The table below lists the elastic constant C13, elastic constant C12 and lattice parameter a of 6 crystals of space group P4mm that contain selenium, all calculated with SevenNet-l3i5 in SevenNet.

```
crystal	C13 (GPa)	C12 (GPa)	a (Å)
TiPbSeO2	56	79.66	3.8475
LaCeTa2Se2	45	77.98	3.9697
Sr2Cu2SeSF2	45	30.27	4.0217
LaCeTa2SeS	44	87.43	3.9226
Sr2Li2SeSF2	35	22.49	4.0555
Ba2CoNiSe4	24	49.67	4.5909
```

Crystals with a higher elastic constant C13 tend to have a smaller lattice parameter a. An exception is Sr2Cu2SeSF2: its elastic constant C13 (45 GPa) is higher than that of LaCeTa2SeS (44 GPa), yet its lattice parameter a, 4.0217 Å, is larger than that of LaCeTa2SeS (3.9226 Å). These calculations do not establish that all of the crystals can be made, and some of them exist only on paper.